# A table of films that contain nitrogen with their surface energy and mean nearest-neighbour distance

Below are the surface energy and mean nearest-neighbour distance of 12 films that contain nitrogen. We calculated them with LDA, using CP2K.

| crystal | crystal structure | film | surface energy (J/m²) | mean nearest-neighbour distance (Å) |
|---|---|---|---|---|
| NaNO2(010) | Imm2 | 8.1 Å | 0.5 | 1.5251 |
| Al2PN(11-20) | P3m1 | 5.2 Å | 0.9 | 1.9471 |
| InN(001) | rock salt | 14.0 Å | 1.0 | 2.3007 |
| Ga3AsN2(010) | Cmc2_1 | 8.9 Å | 1.2 | 1.9741 |
| Ca2ZnN2(100) | I4/mmm | 5.3 Å | 1.6 | 1.9886 |
| V2CN(110) | P4/mmm | 4.1 Å | 1.7 | 1.9461 |
| CdSiN2(010) | Pna2_1 | 6.7 Å | 2.1 | 1.8037 |
| GaN(110) | zinc blende | 6.4 Å | 2.1 | 1.8769 |
| AlN(10-10) | wurtzite | 13.5 Å | 2.5 | 1.8303 |
| Si3N4(0001) | P6_3/m | 5.8 Å | 3.0 | 1.6483 |
| TiN(110) | rock salt | 8.9 Å | 3.3 | 2.0179 |
| VN(11-20) | WC type | 6.8 Å | 4.0 | 1.9549 |

Of all the crystals here, VN(11-20) has the highest surface energy: 4.0 J/m². At the other end sits NaNO2(010), with 0.5 J/m². Knowing the mean nearest-neighbour distance of a crystal here does not help to guess its surface energy. Compare V2CN(110) and VN(11-20). The mean nearest-neighbour distance is nearly equal, 1.9461 Å against 1.9549 Å, but the surface energy is not: 1.7 J/m² for V2CN(110), 4.0 J/m² for VN(11-20).